### Crystals that contain cobalt: density of states near the Fermi level, Fermi velocity and density

Computed with r2SCAN+rVV10 (VASP 6.6.1): density of states near the Fermi level, Fermi velocity and density for 17 crystals that contain cobalt. Mean atomic mass comes straight from the formula, not from the calculations.

\begin{tabular}{lrrrrr}
\hline
crystal & structure & DOS within 0.2 eV of the Fermi level (states/eV per atom) & mean Fermi velocity (×10⁵ m/s) & mean atomic mass (u) & density (g/cm³) \\
\hline
CoO & rock salt & 1.8 & 0.9 & 37 & 6.730 \\
CoWSi & half-Heusler & 1.4 & 2.4 & 90 & 10.747 \\
TiCo & WC type & 1.2 & 2.4 & 53 & 6.702 \\
MnFe2Co & P3m1 & 1.3 & 2.8 & 56 & 9.428 \\
TiAlCoMo & Pmmm & 1.0 & 3.1 & 57 & 6.940 \\
Co2CuSn & Heusler & 0.7 & 3.2 & 75 & 9.910 \\
TaCo & WC type & 0.9 & 3.2 & 120 & 13.734 \\
MnCo3 & Cu3Au type & 0.8 & 3.2 & 58 & 8.296 \\
FeCo2Ni & C2/m & 0.8 & 3.5 & 58 & 8.864 \\
TaCo2Ir & P4/mmm & 0.6 & 3.5 & 123 & 15.929 \\
CoPd & WC type & 0.9 & 3.7 & 83 & 10.571 \\
Fe2CoPd & P3m1 & 0.6 & 3.8 & 69 & 9.104 \\
FeCoNi2 & Heusler & 0.8 & 3.9 & 58 & 8.654 \\
CoPt & CsCl type & 0.8 & 4.6 & 127 & 15.391 \\
LiCo2Ge & Heusler & 0.4 & 5.2 & 49 & 7.743 \\
AlCo & WC type & 0.5 & 5.3 & 43 & 5.971 \\
CoCu & WC type & 0.5 & 5.4 & 61 & 9.114 \\
\hline
\end{tabular}

- A higher density usually goes with a higher mean atomic mass.
- MnFe2Co and MnCo3 go against this: MnFe2Co has the higher density (9.428 g/cm³ vs 8.296 g/cm³), yet its mean atomic mass is lower (56 u vs 58 u).
- More room per atom explains it: 11.6 Å³ for MnCo3 against 9.9 Å³ for MnFe2Co. As density is mean atomic mass divided by volume per atom, this outweighs the heavier atoms of MnCo3.
- TaCo2Ir has the highest density (15.929 g/cm³), AlCo the lowest (5.971 g/cm³).